Point defects in crystals that contain oxygen: maximum shift of a host atom, outward shift of the neighbours and maximum gap near the Fermi level

Using the unnamed code and PBE, we calculated the maximum shift of a host atom, outward shift of the neighbours and maximum gap near the Fermi level of 9 point defects in crystals that contain oxygen, and the table that follows lists them for each crystal.

```
crystal       crystal structure                                      defect  max. shift of a host atom (Å)  mean outward shift of neighbours (Å)  max. gap near the Fermi level (eV)
ZrHfO4                     Pmmn         Hf-on-Zr antisite, cell of 48 atoms                          0.011                                   0.0                               4.236
InCuO2                 P6_3/mmc                Cu vacancy, cell of 31 atoms                          0.125                                   0.1                               0.488
AlGaIn2O6                 P-6m2         Ga-on-In antisite, cell of 30 atoms                          0.131                                  -0.1                               1.539
MgZnO2                     Cmmm   O vacancy (site 1 of 2), cell of 31 atoms                          0.199                                  -0.1                               1.936
MgGeO3                     C2/m                Mg vacancy, cell of 29 atoms                          0.287                                   0.1                               2.515
ScGa3O6                      Cm  O vacancy (next to 3 Ga), cell of 29 atoms                          0.365                                  -0.2                               2.775
Ba2Sr2RuMoO8               Amm2   O vacancy (site 2 of 5), cell of 27 atoms                          0.424                                  -0.3                               0.309
TiO2                     P3_121                Ti vacancy, cell of 26 atoms                          1.215                                   0.0                               2.048
TaNb2BiO10                 Amm2   O vacancy (site 3 of 6), cell of 27 atoms                          2.602                                   0.0                               1.576
```

Knowing the maximum gap near the Fermi level of a crystal here tells you little about its outward shift of the neighbours, since the two show no clear connection. The maximum gap near the Fermi level is largest for the Hf-on-Zr antisite in ZrHfO4, at 4.236 eV, and smallest for the O vacancy in Ba2Sr2RuMoO8, at 0.309 eV.